**Point defects in crystals that contain oxygen: calculated maximum atomic spin moment and maximum gap near the Fermi level**

For this numerical experiment the maximum atomic spin moment and maximum gap near the Fermi level of 12 point defects in crystals that contain oxygen were calculated with r2SCAN+rVV10, using the unnamed code, and the results are collected in the following table. The structures used here were not relaxed in the present calculations but had previously been relaxed with PBE.

| crystal | crystal structure | defect | max. spin moment of an atom (μB) | max. gap near the Fermi level (eV) |
|---|---|---|---|---|
| AlFe2BiO6 | R3 | Bi vacancy, cell of 39 atoms | 3.746 | 0.63 |
| HfZnFe2O6 | R3 | Zn vacancy, cell of 39 atoms | 3.821 | 0.84 |
| MgNiO2 | C2/m | Ni vacancy (site 2 of 2), cell of 23 atoms | 1.627 | 0.87 |
| Ba2TiSnO6 | Pmm2 | Fe-doped, cell of 40 atoms | 2.980 | 0.92 |
| CaCrO4 | I4_1/amd | Cr-on-Ca antisite, cell of 36 atoms | 2.672 | 1.31 |
| SiGeO4 | P2_1/c | Cr-doped, cell of 48 atoms | 1.724 | 1.46 |
| Ba4Ti2PtO10 | Cmce | Ti vacancy, cell of 33 atoms | 0.799 | 1.89 |
| Ba2SrZr2SnO9 | Cmmm | N-doped, cell of 30 atoms | 0.646 | 2.48 |
| Mg2SnO4 | Imma | In-doped, cell of 28 atoms | 0.250 | 2.99 |
| HfGeO4 | I4_1/a | Nb-doped, cell of 24 atoms | 0.414 | 3.28 |
| ZnSiO3 | C2/m | Zn-on-Si antisite, cell of 30 atoms | 0.348 | 3.33 |
| CsInWMoO8 | P3m1 | Cs interstitial, cell of 37 atoms | 0.131 | 3.87 |

At the upper end of the maximum gap near the Fermi level values stands the Cs interstitial in CsInWMoO8 with 3.87 eV, and at the lower end stands the Bi vacancy in AlFe2BiO6 with 0.63 eV. The maximum atomic spin moment and the maximum gap near the Fermi level broadly move in opposite directions, so that crystals whose maximum atomic spin moment is larger usually have a smaller maximum gap near the Fermi level. Not all crystals follow the trend, as the Cr-on-Ca antisite in CaCrO4 and the Ni vacancy in MgNiO2 show. The maximum atomic spin moment is larger for the Cr-on-Ca antisite in CaCrO4 (2.672 μB versus 1.627 μB), but the maximum gap near the Fermi level of the Cr-on-Ca antisite in CaCrO4, 1.31 eV, is larger than that of the Ni vacancy in MgNiO2, 0.87 eV.